**Volume per atom and minimum optical phonon frequency for a set of crystals of space group P3m1 that contain nitrogen**

The volume per atom and minimum optical phonon frequency in this table were calculated for 7 crystals of space group P3m1 that contain nitrogen with PET-OMAD-S. The calculations were run in UPET.

| crystal | volume per atom (Å³) | min. optical phonon at Γ (cm⁻¹) |
|---|---|---|
| Al4In2Sb5N | 27.40 | -205 |
| Ga2In3BN6 | 12.53 | -164 |
| HgSiAsN | 18.43 | 57 |
| ScIn2N3 | 15.05 | 69 |
| HfNb2CN2 | 11.01 | 112 |
| ZrNb2CN2 | 11.14 | 114 |
| TiNb2CN2 | 10.32 | 121 |

Of all entries, Al4In2Sb5N has the lowest minimum optical phonon frequency at -205 cm⁻¹, and TiNb2CN2 the highest at 121 cm⁻¹. In general, the minimum optical phonon frequency tends to be lower where the volume per atom is larger, though not in every case. Not every pair follows the pattern. For HgSiAsN and Ga2In3BN6, the volumes per atom are 18.43 Å³ and 12.53 Å³, so HgSiAsN has the larger volume per atom, yet the minimum optical phonon frequencies are 57 cm⁻¹ and -164 cm⁻¹, and the minimum optical phonon frequency of HgSiAsN is the higher one. The phonon frequencies are listed in the table below. Imaginary frequencies are written as negative numbers, and any of them means that the structure is not stable in this form.